This page gathers Young's modulus, bulk modulus, elastic constant C13 and minimum optical phonon frequency for 6 crystals that contain niobium. None of these numbers are measured. They come from r2SCAN calculations run in VASP.

```
crystal,structure,Young's modulus (GPa),bulk modulus (GPa),C13 (GPa),min. optical phonon at Γ (cm⁻¹)
NbN,I4_1md,590.18,332,147,220.18
NbN,WC type,554.62,332,139,520.64
NbS,NiAs type,267.05,188,140,146.69
NbSiAs,P4/nmm,239.86,160,84,100.98
NbSiBi,P4/nmm,206.18,119,74,81.68
NbPbAsO6,P312,119.78,115,66,-43.27
```

If you compare pairs of crystals, the one with the higher Young's modulus mostly also has the higher bulk modulus.

A word on reading the table: frequencies listed as negative are really imaginary. Their presence tells us that this form of the structure is not stable.